This table contains volume per atom and Drude plasma energy of 10 crystals of two elements, computed at the SCAN level with VASP 6.6.1.

```
crystal,structure,volume per atom (Å³),Drude plasma energy (eV)
AlIn,P4/mmm,20.878,12.035
AlIr,CsCl type,12.988,4.217
ReW,CsCl type,15.053,9.054
TiC,rock salt,10.101,3.846
NbC,rock salt,11.195,7.568
AuIr,CsCl type,15.299,7.859
HfC,rock salt,12.281,3.646
AgPb,P4/mmm,23.408,7.604
TaNb,CsCl type,17.673,9.223
TaW,CsCl type,16.410,8.425
```

AlIn shows the highest Drude plasma energy of the table and HfC the lowest. Where the volume per atom is larger, the Drude plasma energy is usually higher too.

Not all crystals follow this pattern. For AgPb, the volume per atom is 23.408 Å³ and thus larger than the 15.053 Å³ of ReW, while the Drude plasma energy of AgPb (7.604 eV) is lower than that of ReW (9.054 eV). The mean Drude plasma energy is 5.020 eV for the 3 crystals that contain carbon and 8.345 eV for all others.